Calculated values of band gaps for crystals of three elements

The table lists the band gaps of 10 crystals of three elements, which we calculate with rSCAN in VASP. These calculations start from structures that we relax beforehand with PBEsol. We add the mean atomic mass from the formula. It is not a result of the calculations.

```
crystal,mean atomic mass (u),band gap (eV)
TiSiC2 (Pmm2),25.0,0.0
BaPbH6 (R-3m),43.8,0.2
TaVO5 (P2_1/m),44.6,1.8
HfNb2N3 (I4/mmm),67.7,0.0
AlGa7As8 (P-4m2),69.7,1.1
Si3Ge4Pb (P3m1),72.7,0.0
SiGeSn (P-3m1),73.1,0.0
Cd7Se2S5 (I-4m2),78.9,1.3
Ni3Pt2Ru3 (P4mm),108.7,0.0
HgZnTe2 (P-4m2),130.3,0.5
```

We find nearly the same mean atomic mass for BaPbH6 and TaVO5, 43.8 u and 44.6 u, while their values of band gap, 0.2 eV and 1.8 eV, differ clearly. No clear tendency connects mean atomic mass and band gap in the table. Among the crystals that contain silicon, 3 in all, the mean band gap is 0.0 eV. For the rest it is 0.7 eV.